Computed mean nearest-neighbour distance, maximum zone-centre phonon frequency without LO shift, static permittivity and effective electron mass for crystals that contain tin

The following table contains the mean nearest-neighbour distance, maximum zone-centre phonon frequency without LO shift, static permittivity and effective electron mass of 10 crystals that contain tin. These values were obtained by calculation with PBEsol, run in VASP 6.6.1.

```
crystal    structure  mean nearest-neighbour distance (Å)  max. phonon at Γ, no LO shift (cm⁻¹)  static relative permittivity  electron mass (mₑ)
MgZnSn2O6         R3                                 2.04                                   610                         12.65                0.24
ZrSn3C4        P-43m                                 2.18                                   692                         16.14                0.39
ZrHfSn2O8      P-4m2                                 2.05                                   706                         10.90                0.46
SrSnO3          Imma                                 2.15                                   729                         19.07                0.35
Mg4SiSnO8      F-43m                                 1.87                                   778                          9.54                0.33
Hf2GeSnO8       Cmmm                                 1.98                                   781                         18.74                0.34
ZrGe2SnO8       Cmmm                                 1.93                                   785                         18.05                0.30
HfSiSn2O8       Cmmm                                 1.92                                   800                         21.50                0.29
HfSnO4          Pmma                                 1.97                                   952                          6.58                0.80
SnBN2Cl        I-4m2                                 1.78                                  1628                         17.20                0.24
```

No crystal in the table exceeded SnBN2Cl in maximum zone-centre phonon frequency without LO shift (1628 cm⁻¹), and none fell below MgZnSn2O6 (610 cm⁻¹). Crystals with a larger mean nearest-neighbour distance tended to have a lower maximum zone-centre phonon frequency without LO shift. This tendency did not hold for HfSnO4 and Mg4SiSnO8. Although HfSnO4 had the larger mean nearest-neighbour distance (1.97 Å against 1.87 Å), its maximum zone-centre phonon frequency without LO shift of 952 cm⁻¹ was higher than the 778 cm⁻¹ of Mg4SiSnO8.